## Results for crystals of four elements: effective hole mass and minimum direct gap

Calculations with LDA in GPAW gave the effective hole mass and minimum direct gap of 14 crystals of four elements, which are listed in the table. Before these calculations, the structures were relaxed with rev-vdW-DF2. Mean atomic masses were taken from the chemical formulas, not from the calculations.

| crystal | structure | hole mass (mₑ) | mean atomic mass (u) | minimum direct gap (eV) |
|---|---|---|---|---|
| YGeSb3Te7 | P3m1 | 0.2 | 118.3 | 0.406 |
| MgTi2GeO6 | R3 | 7.9 | 28.9 | 2.003 |
| GeSnBi4Te8 | C2/m | 0.1 | 146.3 | 0.402 |
| YGe2SbTe5 | P3m1 | 0.2 | 110.4 | 0.554 |
| Ge3PbSe2S2 | Imm2 | 0.2 | 80.9 | 0.305 |
| Mg2CdSnO4 | Pm | 0.5 | 43.0 | 0.968 |
| WSiSb2O8 | Pm | 1.5 | 48.6 | 1.978 |
| ZnGe2Sn3O6 | P4mm | 0.9 | 55.2 | 1.281 |
| GeSnPCl | Pmn2_1 | 0.5 | 64.4 | 1.180 |
| CdSnP2S6 | R-3 | 1.1 | 48.5 | 1.357 |
| Mo4Te5SeS2 | Pm | 1.4 | 97.1 | 0.824 |
| Ge3SnTe2Se2 | Pm | 0.4 | 93.7 | 0.528 |
| InGe2BiS5 | P3m1 | 1.3 | 69.9 | 0.674 |
| W2Mo2Te7Se | P3m1 | 1.4 | 127.6 | 0.778 |

MgTi2GeO6 had the largest minimum direct gap, at 2.003 eV, and Ge3PbSe2S2 the smallest, at 0.305 eV. Where the minimum direct gap was larger, the effective hole mass was usually larger too. ZnGe2Sn3O6 and W2Mo2Te7Se went against this tendency. ZnGe2Sn3O6 had the larger minimum direct gap (1.281 eV against 0.778 eV), yet its effective hole mass (0.9 mₑ) was smaller than that of W2Mo2Te7Se (1.4 mₑ). With an almost equal minimum direct gap, at 2.003 eV and 1.978 eV, MgTi2GeO6 and WSiSb2O8 still differed in the effective hole mass, at 7.9 mₑ and 1.5 mₑ. The 4 crystals that contain oxygen had a mean minimum direct gap of 1.558 eV. The others had a mean of 0.701 eV.

Whether every crystal listed here can be synthesised was not established by the calculations. Some are known only as hypothetical structures.